**Crystals that contain nitrogen: formation energy and volume per atom**

For 8 crystals that contain nitrogen, the formation energy and volume per atom below were calculated with PBEsol in Quantum ESPRESSO.

```
crystal           formation energy (eV/atom)  volume per atom (Å³)
Hf2NbCN2 (P-3m1)                     -1.4248                  11.4
Ta2NbN3 (Imm2)                       -1.3687                  10.6
Y3GaN4 (Pm-3m)                       -1.3016                  13.5
Ti4Nb2C3N3 (Pm)                      -1.2671                  10.0
Ta3Mo3N4 (P4mm)                      -0.9076                  11.4
YGaIn2N4 (Pm)                        -0.5219                  14.8
BaCo2CN (Fmmm)                       -0.1661                  16.5
VPb3N3 (Cmcm)                         0.1798                  18.1
```

The volume per atom is largest for VPb3N3 (18.1 Å³) and smallest for Ti4Nb2C3N3 (10.0 Å³). The volume per atom tends to be larger where the formation energy is higher. Ti4Nb2C3N3 runs against this: its formation energy is higher than that of Hf2NbCN2 (-1.2671 eV/atom against -1.4248 eV/atom), but its volume per atom is smaller (10.0 Å³ against 11.4 Å³). Mean volume per atom: 10.7 Å³ for the 3 crystals that contain niobium, 14.9 Å³ for the rest.